Crystals that contain carbon: density and volume per atom

We calculated the density and volume per atom of 17 crystals that contain carbon with PET-OMAD-S in UPET, and the table summarizes the results.

| crystal | density (g/cm³) | volume per atom (Å³) |
|---|---|---|
| Nb3CN2 (P6_322) | 8.3 | 10.58 |
| Hf5NbC3 (P31m) | 12.0 | 15.72 |
| Zr4CN3 (P4/mmm) | 7.2 | 12.02 |
| Ti3VC2N2 (R-3m) | 5.5 | 9.28 |
| ZrSi3Ge3C (Pmm2) | 4.3 | 19.44 |
| K2CaC2O6 (R-3m) | 2.6 | 13.63 |
| AgC6 (P6/mmm) | 3.3 | 13.01 |
| V5CN4 (R-3m) | 6.3 | 8.50 |
| CsLu2AsC (P4mm) | 6.0 | 31.34 |
| Nb2V2CN3 (Cm) | 7.3 | 9.72 |
| TaV2MoC4 (C2/m) | 9.1 | 9.69 |
| Ta3W2C5 (I4/mmm) | 15.1 | 10.68 |
| Zr5TaC4 (P3m1) | 7.5 | 15.15 |
| Zr2TlC (P6_3/mmc) | 9.2 | 18.04 |
| Ti3GeC2 (P6_3/mmc) | 5.5 | 12.00 |
| Al4SiC2 (R-3m) | 2.7 | 14.05 |
| MoSiC2 (Ima2) | 5.3 | 11.52 |

Knowing the volume per atom of a crystal in this table tells you little about its density. Density here is computed as the mean atomic mass in u divided by the volume per atom in Å³, and then multiplied by 1.6605 to express it in g/cm³. If we separate out the 4 crystals that contain vanadium, their mean volume per atom comes to 9.30 Å³, against 15.17 Å³ for the rest.